## Comparison of crystals that contain chlorine by calculated minimum direct gaps

The table reports minimum direct gaps for 14 crystals that contain chlorine. These values were not measured but calculated, with PBE0@PBE in GPAW 26.7.0. The geometries used here had been obtained beforehand by relaxation with PBEsol. The mean atomic mass is not a result of the calculations but follows directly from the chemical formula.

| crystal | structure | minimum direct gap (eV) | mean atomic mass (u) |
|---|---|---|---|
| NaClO3 | P2_13 | 8.3 | 21.29 |
| CaClF | P4/nmm | 8.1 | 31.51 |
| CaCl2 | Pnnm | 8.0 | 36.99 |
| RbCl | rock salt | 7.1 | 60.46 |
| BaCl2 | Pnma | 7.1 | 69.41 |
| Cs2BrCl | P4/mmm | 6.8 | 95.29 |
| Cs3LuBr3Cl3 | R3m | 6.3 | 91.98 |
| RbClF2 | R-3m | 6.3 | 39.73 |
| KTlCl2 | P-3m1 | 5.3 | 78.59 |
| LaTlAsCl | R3m | 3.9 | 113.42 |
| Cs2TeI3Cl3 | R3m | 3.5 | 97.83 |
| Rb2TeI3Cl3 | R3m | 3.5 | 87.29 |
| K2TeI3Cl3 | R3m | 3.5 | 76.98 |
| Ba2SbCl | R-3m | 2.2 | 107.97 |

The largest minimum direct gap in the table is found for NaClO3 (8.3 eV), and the smallest minimum direct gap for Ba2SbCl (2.2 eV). An inverse relation between mean atomic mass and minimum direct gap is seen: the crystals with a higher mean atomic mass mostly show a smaller minimum direct gap. The tendency does not hold for Cs2BrCl and K2TeI3Cl3. With a mean atomic mass of 95.29 u, Cs2BrCl exceeds K2TeI3Cl3 (76.98 u), but its minimum direct gap, 6.8 eV, is larger than that of K2TeI3Cl3, 3.5 eV. Likewise, the mean atomic mass of BaCl2 is higher than that of RbClF2 (69.41 u compared with 39.73 u), whereas its minimum direct gap is larger (7.1 eV against 6.3 eV).